Volume per atom and density of crystals of space group P6/mmm

Calculated values of the volume per atom and density for 18 crystals of space group P6/mmm are summarized below. The calculations used revPBE as implemented in VASP. The mean atomic mass is given for reference and follows from the formula, not from the calculations.

```
crystal,volume per atom (Å³),density (g/cm³),mean atomic mass (u)
Na,39.8,0.96,23
K,80.2,0.81,39
V,13.9,6.06,51
Ni,11.4,8.57,59
HfB2,10.1,11.00,67
Ge,19.8,6.10,73
Se,21.9,6.00,79
Rb,100.3,1.42,85
Sr,58.3,2.49,88
Y,33.5,4.41,89
Zr,23.5,6.44,91
Rh,14.7,11.66,103
In,28.9,6.61,115
Te,29.5,7.17,128
Cs,140.3,1.57,133
Ba,68.5,3.33,137
Lu,30.1,9.65,175
Bi,32.7,10.62,209
```

The density and the volume per atom broadly move in opposite directions: a higher density usually goes with a smaller volume per atom. Bi runs against this trend. Its density is higher than that of V (10.62 g/cm³ against 6.06 g/cm³), yet its volume per atom is larger (32.7 Å³ against 13.9 Å³). The density of Bi exceeds that of V even though each atom in Bi occupies more room. This is explained by the mean atomic mass of 209 u for Bi, compared with 51 u for V, since the density is the mean atomic mass over the volume per atom. The tendency likewise fails for Lu and Ge. At 9.65 g/cm³, the density of Lu is higher than the 6.10 g/cm³ of Ge, while its volume per atom, at 30.1 Å³, is larger than that of Ge (19.8 Å³). For Lu the volume per atom is larger than for Ge, yet its density is higher. The reason is the mean atomic mass, which is 175 u for Lu and 73 u for Ge. As density is this mass divided by the volume per atom, the heavier atoms of Lu more than compensate for the extra volume. Of all entries, Rh shows the highest density and K the lowest, at 11.66 g/cm³ and 0.81 g/cm³ respectively.

With revPBE, volumes usually come out slightly larger than measured, so the calculated densities are slightly too low.